Band gap and effective electron mass for crystals of space group Cm

Calculated values (PBEsol, GPAW) of the band gap and effective electron mass are tabulated for 13 crystals of space group Cm. Values of mean atomic mass follow directly from the chemical formula.

| crystal | mean atomic mass (u) | band gap (eV) | electron mass (mₑ) |
|---|---|---|---|
| In2Sb2Te3S3 | 95 | 0.458 | 0.27 |
| MgZn3Hg2Se6 | 91 | 0.529 | 0.06 |
| AlIn2As3 | 80 | 0.303 | 0.03 |
| Na2HgSnSe3S | 79 | 0.323 | 0.13 |
| MgZnCd2Se4 | 79 | 0.985 | 0.10 |
| Zn4TeSe2S | 72 | 0.870 | 0.11 |
| MgZn3Se4 | 67 | 1.452 | 0.11 |
| Ba2ZrHf3Sn2O12 | 67 | 3.073 | 0.77 |
| Ta2BiPS4O4 | 66 | 2.064 | 0.90 |
| GePbN2O | 65 | 0.460 | 0.24 |
| AlGa6As5P2 | 63 | 0.890 | 0.06 |
| Y2ZrHfO7 | 51 | 4.377 | 0.49 |
| Mg3In2GeO8 | 36 | 1.841 | 0.28 |

Of all entries, the band gap is largest for Y2ZrHfO7, at 4.377 eV, and smallest for AlIn2As3, at 0.303 eV. Crystals with a higher mean atomic mass mostly have a smaller band gap. Against the tendency, the band gap of MgZnCd2Se4 is larger than that of GePbN2O (0.985 eV against 0.460 eV), although MgZnCd2Se4 has the higher mean atomic mass (79 u against 65 u). Mean band gap: 2.363 eV for the 5 crystals that contain oxygen, 0.726 eV for all others.

It is not shown by these calculations that all of the crystals can be made. Some exist only on paper.